## Films with (001) faces: calculated density of states near the Fermi level and surface energy

For 7 films with (001) faces we calculated the density of states near the Fermi level and surface energy with PBE, using VASP. The results are collected in the table below.

```json
[
  {"crystal": "Ru(001)", "crystal structure": "fcc", "film": "9.5 Å", "DOS within 0.2 eV of the Fermi level (states/eV per atom)": 1.54, "surface energy (J/m²)": 3.0},
  {"crystal": "Cu(001)", "crystal structure": "fcc", "film": "5.4 Å", "DOS within 0.2 eV of the Fermi level (states/eV per atom)": 0.33, "surface energy (J/m²)": 1.4},
  {"crystal": "TaW2(001)", "crystal structure": "Fmmm", "film": "13.6 Å", "DOS within 0.2 eV of the Fermi level (states/eV per atom)": 0.63, "surface energy (J/m²)": 3.2},
  {"crystal": "NaIn(001)", "crystal structure": "Fd-3m", "film": "5.6 Å", "DOS within 0.2 eV of the Fermi level (states/eV per atom)": 0.63, "surface energy (J/m²)": 0.4},
  {"crystal": "Mo(001)", "crystal structure": "bcc", "film": "11.1 Å", "DOS within 0.2 eV of the Fermi level (states/eV per atom)": 0.99, "surface energy (J/m²)": 3.3},
  {"crystal": "PdSe2(001)", "crystal structure": "Pa-3", "film": "6.3 Å", "DOS within 0.2 eV of the Fermi level (states/eV per atom)": 0.24, "surface energy (J/m²)": 0.2},
  {"crystal": "Ga(001)", "crystal structure": "Cmce", "film": "4.6 Å", "DOS within 0.2 eV of the Fermi level (states/eV per atom)": 0.47, "surface energy (J/m²)": 0.6}
]
```

In most rows, a higher density of states near the Fermi level is paired with a higher surface energy. Treat this as a tendency, not a rule. A counterexample: NaIn(001) (density of states near the Fermi level 0.63 states/eV per atom, surface energy 0.4 J/m²) and Cu(001) (density of states near the Fermi level 0.33 states/eV per atom, surface energy 1.4 J/m²). The density of states near the Fermi level of NaIn(001) is higher, yet its surface energy is lower. Of the crystals listed, Ru(001) has the highest density of states near the Fermi level (1.54 states/eV per atom) and PdSe2(001) has the lowest density of states near the Fermi level (0.24 states/eV per atom).